# Crystals that contain aluminium: band gaps

Below are 9 crystals that contain aluminium with their band gaps. We computed them with PBE0, using VASP 6.6.1. The structures were relaxed beforehand with PBEsol. The column with mean atomic mass needs no calculation. The formula fixes it.

\begin{tabular}{lrr}
\hline
crystal & mean atomic mass (u) & band gap (eV) \\
\hline
AlInSbAs (Pmm2) & 85 & 1.58 \\
Al4Sb3As (Amm2) & 69 & 1.92 \\
Cs2AlAgCl6 (Fm-3m) & 61 & 4.42 \\
Al4SbAs2P (Pm) & 51 & 2.04 \\
Al2Ga3P4N (R3m) & 40 & 1.06 \\
Al5InP6 (P3m1) & 36 & 2.45 \\
YSc2AlO6 (R3) & 30 & 7.04 \\
RbKAl2F8 (Cmmm) & 28 & 10.14 \\
Al2B3N5 (C2) & 16 & 5.32 \\
\hline
\end{tabular}

The band gap and the mean atomic mass mostly run against each other: a larger band gap usually means a lower mean atomic mass. Compare Al4Sb3As and Al2Ga3P4N. Al4Sb3As has a larger band gap (1.92 eV, against 1.06 eV for Al2Ga3P4N), but a higher mean atomic mass (69 u, against 40 u).